## Data brief: heat capacity at 300 K, entropy at 298 K and estimated Vickers hardness of crystals of three elements

This brief covers 17 crystals of three elements. Their heat capacity at 300 K, entropy at 298 K and estimated Vickers hardness were calculated with PBEsol, run in Quantum ESPRESSO.

| crystal | isobaric heat capacity at 300 K (J/(K·mol of atoms)) | entropy at 298 K (J/(K·mol of atoms)) | estimated Vickers hardness (GPa) |
|---|---|---|---|
| GaAlSb2 (P-4m2) | 23.34 | 36 | 4.6 |
| In2AsP (P3m1) | 23.28 | 36 | 4.3 |
| In3BAs4 (P-43m) | 22.93 | 34 | 4.9 |
| AlGa2As3 (I-4m2) | 22.93 | 31 | 6.3 |
| GaAlAs2 (P-4m2) | 22.71 | 30 | 6.2 |
| AlIn3P4 (P-43m) | 22.18 | 29 | 5.3 |
| AlIn2P3 (I-4m2) | 22.06 | 29 | 5.4 |
| AlInP2 (R3m) | 21.75 | 26 | 5.7 |
| Al2AsP (R3m) | 21.43 | 24 | 6.4 |
| Al4SbP3 (P-43m) | 21.36 | 24 | 6.1 |
| GaAlP2 (P3m1) | 21.26 | 24 | 7.2 |
| Ga3P2N (P3m1) | 21.23 | 25 | 7.9 |
| Al2PN (P-4m2) | 19.02 | 17 | 9.1 |
| GaInN2 (Cm) | 18.87 | 20 | 11.1 |
| B2SbAs (R3m) | 18.15 | 18 | 15.3 |
| InB3P4 (I-42m) | 17.88 | 16 | 14.2 |
| Si4GeC3 (P-43m) | 17.09 | 14 | 16.1 |

The estimated Vickers hardness of Si4GeC3 is the highest in the table, at 16.1 GPa, and that of In2AsP the lowest, at 4.3 GPa. On the whole, the estimated Vickers hardness falls as the heat capacity at 300 K rises.

Compare AlGa2As3 with AlIn2P3: the heat capacity at 300 K is 22.93 J/(K·mol of atoms) against 22.06 J/(K·mol of atoms), so higher for AlGa2As3, while the estimated Vickers hardness of AlGa2As3 is higher, 6.3 GPa against 5.4 GPa. GaAlAs2 and AlInP2 also run against the tendency. The heat capacity at 300 K of GaAlAs2 is higher (22.71 J/(K·mol of atoms) versus 21.75 J/(K·mol of atoms)), but its estimated Vickers hardness is higher than that of AlInP2 (6.2 GPa versus 5.7 GPa). The 10 crystals that contain aluminium have a mean estimated Vickers hardness of 6.2 GPa, against 10.5 GPa for the others.